Computed change in volume per atom, density of states near the Fermi level and distance to the site's neighbours for point defects in crystals that contain silver

Calculated values of the change in volume per atom, density of states near the Fermi level and distance to the site's neighbours for 14 point defects in crystals that contain silver are summarized below. The calculations used PBE as implemented in VASP 6.6.1.

```
crystal	crystal structure	defect	change in volume (%)	DOS within 0.4 eV of the Fermi level (states/eV per atom)	mean distance to neighbours (Å)
Lu2AgIrBi2	R3m	Ru-doped, cell of 24 atoms	-0.11	0.222	2.84
Ag2Au	CdI2 type	12.5% In	2.13	0.268	2.96
MgAgSb	P4/nmm	Se-doped, cell of 24 atoms	0.33	0.275	3.07
Cu3Ag3Sn2	Pmm2	16.7% Au	0.14	0.276	2.93
AgAu	R-3m	6.25% Cd	0.55	0.282	2.95
InAg3	C2/m	16.7% Pb	1.56	0.293	3.15
CuAg2Sn	P2_1/m	25% Pb, −1.2% biaxial strain in the (001) plane	13.58	0.328	3.21
Li3Ag5	P3m1	20% Zn	-1.74	0.330	2.86
Al3Ag	P4/mmm	8.33% Si, −1% biaxial strain in the (001) plane	0.71	0.357	2.87
Ag	fcc	6.25% Fe	-1.39	0.452	2.89
Ta2Al5Ag	P4/mmm	Pt-doped, cell of 32 atoms	-0.34	0.469	2.96
LuAg	CsCl type	Cd-doped, cell of 32 atoms	0.64	0.609	3.13
Ni2AgSn	R-3m	25% Cu, +1.6% biaxial strain in the (111) plane	-1.11	0.625	2.58
AgPt3	Cu3Au type	Mn-doped, cell of 32 atoms	-0.61	0.901	2.78
```

As a rule, though not without exceptions, the crystals with the larger distances to the site's neighbours also show the larger changes in volume per atom. Compared with Al3Ag with 8.33% Si, Pt-doped Ta2Al5Ag has a larger distance to the site's neighbours (2.96 Å versus 2.87 Å) but a change in volume per atom that is smaller (-0.34 % versus 0.71 %), contrary to the general tendency. A further exception is found for Ag with 6.25% Fe and Ru-doped Lu2AgIrBi2: Ag with 6.25% Fe has the larger distance to the site's neighbours (2.89 Å against 2.84 Å), yet its change in volume per atom of -1.39 % is smaller than the value of -0.11 % for Ru-doped Lu2AgIrBi2.